### Calculated maximum zone-centre phonon frequency without LO shift, effective hole mass, Young's modulus and minimum direct gap for crystals that contain antimony

The table lists the maximum zone-centre phonon frequency without LO shift, effective hole mass, Young's modulus and minimum direct gap of 6 crystals that contain antimony, calculated with LDA in SIESTA 5.4.2.

```
crystal        structure  max. phonon at Γ, no LO shift (cm⁻¹)  hole mass (mₑ)  Young's modulus (GPa)  minimum direct gap (eV)
Al2GaSb2As          P3m1                                 341.1            0.13                   86.5                    0.477
Ca4SbPO             I4mm                                 427.5            0.30                  101.4                    1.171
InSb2BrO4         P4/mmm                                 560.6            0.66                  120.0                    1.500
GeSb2O6            P-31m                                 607.1            0.69                  128.8                    1.688
TaFeSb      half-Heusler                                 286.2            0.93                  259.6                    1.474
BSbO4           I4_1/amd                                 979.1            1.75                  294.7                    1.146
```

Of the crystals listed, BSbO4 had the highest Young's modulus (294.7 GPa) and Al2GaSb2As the lowest (86.5 GPa). Sorted by effective hole mass, the crystals appeared in exactly the same order as sorted by Young's modulus.